Table of calculated band gaps: crystals of space group P4mm

The table collects the calculated band gaps of 8 crystals of space group P4mm, obtained with PBE as implemented in Quantum ESPRESSO 7.5. The calculations were carried out on structures that had already been relaxed with LDA. The mean atomic mass is not a result of the calculations but follows directly from the chemical formula.

| crystal | band gap (eV) | mean atomic mass (u) |
|---|---|---|
| CaTiO3 | 2.259 | 27.19 |
| SrTiO3 | 1.952 | 36.70 |
| NaTi2BiO6 | 2.430 | 42.37 |
| CoNiSi2 | 0.000 | 43.45 |
| BaTiO3 | 1.914 | 46.64 |
| Ti2NbAl10W3 | 0.000 | 63.12 |
| CoNiSiSn | 0.000 | 66.11 |
| HfW2MoN2 | 0.000 | 111.69 |

The band gap diminishes monotonically as one element is moved down its group: CaTiO3 2.259 eV, SrTiO3 1.952 eV, BaTiO3 1.914 eV. Crystals with a higher mean atomic mass tend to have a smaller band gap. One deviation is seen for NaTi2BiO6 compared with CaTiO3: the mean atomic mass is higher for NaTi2BiO6 (42.37 u) than for CaTiO3 (27.19 u), whereas the band gap of NaTi2BiO6 (2.430 eV) is larger than that of CaTiO3 (2.259 eV). For the remaining crystals the mean band gap is 0.000 eV, whereas for the 4 crystals that contain oxygen it is 2.139 eV.